Calculated maximum shift of a host atom and outward shift of the neighbours of molybdenum vacancies

The table below lists the maximum shift of a host atom and outward shift of the neighbours of 20 molybdenum vacancies, calculated with PET-OMat-S in UPET.

| crystal | crystal structure | defect | max. shift of a host atom (Å) | mean outward shift of neighbours (Å) |
|---|---|---|---|---|
| AlMo4P2C | P-3m1 | Mo vacancy (next to 3 P), cell of 31 atoms | 0.18 | -0.18 |
| Cr2MoSi6 | C222 | Mo vacancy, cell of 35 atoms | 0.13 | -0.09 |
| MoTe2 | – | Mo vacancy, sheet, cell of 35 atoms | 0.07 | -0.06 |
| WMoO6 | P4/n | Mo vacancy, cell of 31 atoms | 0.27 | -0.06 |
| MoP | WC type | Mo vacancy, cell of 35 atoms | 0.06 | -0.05 |
| WMoAsP3 | Cm | Mo vacancy, cell of 35 atoms | 0.14 | -0.03 |
| Pd4Mo | R-3m | Mo vacancy, cell of 34 atoms | 0.14 | -0.02 |
| WMo | C2/m | Mo vacancy (next to 4 Mo and 4 W), cell of 23 atoms | 0.03 | -0.02 |
| GaMo4S8 | F-43m | Mo vacancy, cell of 25 atoms | 0.16 | -0.02 |
| TiMo | CsCl type | Mo vacancy, cell of 31 atoms | 0.08 | -0.02 |
| MoSiGe | I4mm | Mo vacancy, cell of 26 atoms | 0.11 | -0.01 |
| Al5Mo | R-3c | Mo vacancy, cell of 35 atoms | 0.06 | -0.01 |
| WMoN2 | P3m1 | Mo vacancy (site 1 of 2), cell of 31 atoms | 0.17 | 0.00 |
| Pt2Mo | Immm | Mo vacancy, cell of 26 atoms | 0.05 | 0.00 |
| CrW2MoN4 | P3m1 | Mo vacancy, cell of 31 atoms | 0.18 | 0.00 |
| TiMoC2 | R-3m | Mo vacancy, cell of 27 atoms | 0.06 | 0.00 |
| MoN | P6_3/mmc | Mo vacancy (site 2 of 2), cell of 31 atoms | 0.09 | 0.01 |
| TiMoN2 | P-3m1 | Mo vacancy, cell of 35 atoms | 0.25 | 0.05 |
| ZrMoN2 | P-6 | Mo vacancy (site 2 of 3), cell of 35 atoms | 0.13 | 0.08 |
| MoSnO4 | Cmmm | Mo vacancy, cell of 23 atoms | 0.35 | 0.19 |

No clear trend links the outward shift of the neighbours to the maximum shift of a host atom across this set. Of the crystals listed, the Mo vacancy in MoSnO4 has the largest maximum shift of a host atom (0.35 Å) and the Mo vacancy in WMo the smallest (0.03 Å).